**The density of states near the Fermi level and net spin moment per atom of crystals that contain iron**

For 13 crystals that contain iron we list here the density of states near the Fermi level and net spin moment per atom, which were obtained from calculations with PW91, carried out in VASP 6.6.1. All structures had first been relaxed with PBE, and the present calculations were carried out on these relaxed structures.

```
crystal     structure  DOS within 0.2 eV of the Fermi level (states/eV per atom)  net moment per atom (μB)
V3Ga2Fe3N2      P-4m2                                                       0.80                      0.33
LaFeSO2        P4/mmm                                                       0.63                      0.57
ZnFeNiAg         Pmm2                                                       0.84                      0.78
MnFeNi3Pt3       P4mm                                                       0.79                      1.17
ZnCdFeNi         Pmm2                                                       0.66                      0.72
Fe2CoNiB4          Pm                                                       0.53                      0.16
FeNi2Ir          Pmm2                                                       1.27                      1.00
FeNi             C2/m                                                       0.96                      1.59
FeB              Pnma                                                       0.82                      0.57
Fe2Co3Ni2        I4mm                                                       1.02                      1.56
Fe4Co3           R-3m                                                       1.24                      2.13
FeCo             C2/m                                                       0.95                      2.14
FeCl2          rutile                                                       1.21                      1.33
```

A tendency can be seen between the two properties, in that a larger net spin moment per atom usually comes with a higher density of states near the Fermi level. A departure from this tendency is seen for FeCo and FeNi2Ir. Of the two, FeCo has the larger net spin moment per atom, 2.14 μB compared with 1.00 μB, whereas its density of states near the Fermi level, 0.95 states/eV per atom, is lower than the 1.27 states/eV per atom of FeNi2Ir. The highest density of states near the Fermi level in the table belongs to FeNi2Ir and the lowest to Fe2CoNiB4, the two values being 1.27 states/eV per atom and 0.53 states/eV per atom.